This table covers 7 point defects in crystals that contain iron. The columns give density of states near the Fermi level and maximum atomic spin moment, calculated with PBE in VASP 6.6.1. The structures used here come from a relaxation with PBEsol. That step came first.

\begin{tabular}{lrrrr}
\hline
crystal & crystal structure & defect & DOS within 0.4 eV of the Fermi level (states/eV per atom) & max. spin moment of an atom (μB) \\
\hline
HfFe2 & cubic Laves & Ta-doped, cell of 24 atoms & 0.9 & 1.77 \\
LaFeSi & P4/nmm & La-on-Fe antisite, cell of 24 atoms & 0.8 & 0.73 \\
Fe3C & Pnma & 25\% B & 0.9 & 2.01 \\
FePd & R-3m & 25\% Ni & 0.9 & 2.81 \\
ZrFe2 & cubic Laves & Zr-on-Fe antisite, cell of 24 atoms & 1.0 & 1.64 \\
SrFeCO2 & P4/mmm & 25\% N & 0.4 & 2.14 \\
FeSb3 & Im-3 & Bi-doped, cell of 32 atoms & 0.7 & 0.93 \\
\hline
\end{tabular}

The maximum atomic spin moment and the density of states near the Fermi level show no clear relation in this table. The maximum atomic spin moment is largest for FePd with 25% Ni (2.81 μB) and smallest for the La-on-Fe antisite in LaFeSi (0.73 μB).